# Elastic constant C44, bulk modulus, longitudinal speed of sound and elastic constant C13 of crystals that contain indium

Calculations with PET-OMAD-S in UPET provide the elastic constant C44, bulk modulus, longitudinal speed of sound and elastic constant C13 of the 17 crystals that contain indium compiled below.

| crystal | structure | C44 (GPa) | bulk modulus (GPa) | longitudinal speed of sound (km/s) | C13 (GPa) |
|---|---|---|---|---|---|
| GaInN2 | R-3m | 96.09 | 194.77 | 6.255 | 99.2 |
| AlGaIn4N6 | P3m1 | 50.18 | 144.71 | 5.941 | 95.1 |
| AlGa2InP4 | P-42m | 50.75 | 75.91 | 5.692 | 59.2 |
| AlGaIn2P4 | P3m1 | 29.29 | 71.61 | 5.361 | 38.6 |
| InCuO2 | P6_3/mmc | 11.60 | 132.22 | 5.219 | 101.7 |
| Al2InSbP2 | P3m1 | 26.11 | 64.23 | 5.004 | 39.1 |
| Al2InAs3 | I-4m2 | 39.86 | 62.58 | 4.819 | 49.1 |
| Ba3In2Cl2O5 | I4/mmm | 24.03 | 70.46 | 4.376 | 38.8 |
| In6SbAs2P3 | P-4m2 | 33.85 | 55.14 | 4.110 | 44.4 |
| In3SbAsP | P3m1 | 20.05 | 51.55 | 3.884 | 31.8 |
| ZnIn2S4 | I-4 | 26.44 | 35.38 | 3.739 | 27.1 |
| InAgSe2 | R-3m | 26.43 | 68.88 | 3.721 | 55.0 |
| AlIn3Sb4 | P-4m2 | 28.55 | 42.97 | 3.640 | 35.2 |
| InCd2AgSe4 | I-42m | 21.70 | 51.23 | 3.530 | 45.4 |
| InAu2Pd | P3m1 | 48.44 | 125.36 | 3.299 | 133.1 |
| InF3 | R-3c | 33.94 | 18.36 | 3.121 | 18.9 |
| In2Te5 | I4/m | 14.78 | 22.52 | 2.656 | 12.4 |

The bulk modulus ranges from 18.36 GPa for InF3 to 194.77 GPa for GaInN2. A higher elastic constant C13 generally goes with a higher bulk modulus in this set. Al2InAs3 and AlGaIn2P4 depart from this tendency. Al2InAs3 has the higher elastic constant C13 (49.1 GPa against 38.6 GPa), yet its bulk modulus (62.58 GPa) is lower than that of AlGaIn2P4 (71.61 GPa).